**Point defects in crystals that contain oxygen: change in volume per atom, density of states near the Fermi level, distance to the site's neighbours and substitution energy**

For 8 point defects in crystals that contain oxygen we calculated the change in volume per atom, density of states near the Fermi level, distance to the site's neighbours and substitution energy with r2SCAN in the unnamed plane-wave code, and the results are gathered in the table below.

| crystal | crystal structure | defect | change in volume (%) | DOS within 0.4 eV of the Fermi level (states/eV per atom) | mean distance to neighbours (Å) | substitution energy (eV) |
|---|---|---|---|---|---|---|
| La5Sn3O | I4/mcm | F-doped, cell of 36 atoms | -0.239 | 0.79 | 2.5017 | 0.5 |
| RuO2 | P4_2/mnm | C-doped, cell of 24 atoms | 1.137 | 0.61 | 1.8930 | 4.0 |
| CaRuO3 | P6_322 | Y-doped, cell of 30 atoms | -0.676 | 0.57 | 2.2937 | -2.1 |
| Zr5Ga3O | P6_3/mcm | Pb-doped, cell of 36 atoms | 1.047 | 0.56 | 2.8343 | 2.4 |
| Hf3O | R-3c | Se-doped, cell of 32 atoms | 3.668 | 0.46 | 2.4963 | 5.5 |
| Ti2O | CdI2 type | F-doped, cell of 27 atoms | 0.853 | 0.41 | 2.2254 | 2.1 |
| TaWO4 | P-42_1m | F-doped, cell of 24 atoms | 1.042 | 0.32 | 2.2285 | 0.2 |
| Ba2Nb5O9 | P4/mmm | Ta-doped, cell of 32 atoms | -0.156 | 0.18 | 2.0848 | 0.0 |

There is a general tendency for the change in volume per atom to be larger in crystals whose substitution energy is higher, with some exceptions. One exception to this is F-doped La5Sn3O, which has a higher substitution energy than F-doped TaWO4 (0.5 eV against 0.2 eV), yet its change in volume per atom of -0.239 % is smaller than the 1.042 % of F-doped TaWO4. Se-doped Hf3O shows the largest change in volume per atom in this set, 3.668 %, and Y-doped CaRuO3 the smallest, -0.676 %. The defects are neutral, and their energies refer to atoms exchanged with the pure elements.